## Crystals of space group P-1: mean nearest-neighbour distance, Young's modulus and bulk modulus

What this table holds is the mean nearest-neighbour distance, Young's modulus and bulk modulus of 8 crystals of space group P-1. None of it is measured: every value comes from SevenNet-l3i5+D3(BJ) calculations run in SevenNet 0.13.0. Whether all of these crystals can be made is not something this kind of calculation shows, and some of them exist only on paper.

| crystal | mean nearest-neighbour distance (Å) | Young's modulus (GPa) | bulk modulus (GPa) |
|---|---|---|---|
| K2AgAuO4 | 2.17 | 65 | 54.0 |
| Ca4Hf3SnO12 | 2.13 | 223 | 160.2 |
| Ca4HfSn3O12 | 2.13 | 207 | 157.8 |
| Hf2SiSnO8 | 1.91 | 270 | 212.6 |
| SiGeSn2O8 | 1.86 | 290 | 202.3 |
| SiGe2SnO8 | 1.85 | 324 | 220.4 |
| Al2PO5 | 1.66 | 154 | 110.3 |
| SiH22C16Br6N2F2 | 1.31 | 9 | 10.6 |

Of all the crystals here, the mean nearest-neighbour distance is largest for K2AgAuO4 (2.17 Å) and smallest for SiH22C16Br6N2F2 (1.31 Å). In this table the bulk modulus and the mean nearest-neighbour distance don't show any clear relation to each other.